This entry collects calculated values of the density and lattice parameter a for 14 crystals of space group Pmmm that contain platinum. All calculations were carried out in GPAW at the PBEsol level.

| crystal | density (g/cm³) | a (Å) |
|---|---|---|
| Fe2NiPt | 12.374 | 2.62 |
| Fe2CoPt | 12.382 | 2.63 |
| Al3CuPtRu | 7.626 | 2.86 |
| TiPtSi2 | 8.877 | 3.49 |
| MnFeCo5Pt | 11.008 | 3.53 |
| MnFeCoPt | 12.854 | 3.58 |
| FeCoNiPt | 12.759 | 3.59 |
| NiCu8Pt3 | 12.924 | 3.66 |
| Ti2TaPtSi4 | 8.329 | 3.68 |
| MnFe2Ni2Pt3 | 13.983 | 3.75 |
| NiPdPtRu | 14.283 | 3.76 |
| Pd3Pt3Si2 | 14.064 | 3.84 |
| InCuAgPt | 12.698 | 3.91 |
| Pt10Si2SnPb | 17.311 | 3.97 |

In general, a higher density goes together with a larger lattice parameter a in this set, although the relation is not strict. An exception is Fe2CoPt compared with Ti2TaPtSi4: its density is higher, 12.382 g/cm³ against 8.329 g/cm³, yet its lattice parameter a, 2.63 Å, is smaller than the 3.68 Å of Ti2TaPtSi4. NiCu8Pt3 is a further exception when compared with InCuAgPt. Its density is higher (12.924 g/cm³, compared with 12.698 g/cm³ for InCuAgPt), whereas its lattice parameter a is smaller (3.66 Å, compared with 3.91 Å). Among the crystals listed, Pt10Si2SnPb has the largest lattice parameter a, at 3.97 Å, and Fe2NiPt the smallest, at 2.62 Å.